Density of states near the Fermi level and work function across films with (001) faces

Calculations with PBE in CP2K supplied the density of states near the Fermi level and work function for the 11 films with (001) faces listed here. Relaxation of the crystal structures preceded these calculations and was carried out with PBEsol.

```
crystal        crystal structure                    film  DOS within 0.2 eV of the Fermi level (states/eV per atom)  work function (eV)
Cu(001)                      fcc                   7.1 Å                                                      0.324                 4.6
CoRuSi2(001)                P2_1                  13.7 Å                                                      0.466                 4.6
RhSn(001)                  P2_13                   7.7 Å                                                      0.619                 4.5
MnSe(001)                      –  8 Å, Mn at the surface                                                      0.305                 4.4
Ta2MoSi6(001)               C222                  19.6 Å                                                      0.486                 4.1
HfTa2C3(001)              I4/mmm                  20.2 Å                                                      0.312                 3.7
ZrTiSi4(001)                   –  8 Å, Zr at the surface                                                      0.576                 3.6
Ti2NbN3(001)                Immm                  18.2 Å                                                      0.426                 3.4
Ta4N5(001)                  I4/m                   6.4 Å                                                      0.324                 2.8
Zr3CN2(001)                 Immm                   4.9 Å                                                      0.320                 2.7
TiN(001)               rock salt                   4.2 Å                                                      0.551                 2.5
```

The density of states near the Fermi level does not appear to follow the work function in any recognisable way here. The 4 crystals that contain nitrogen have a mean work function of 2.9 eV, the others one of 4.2 eV.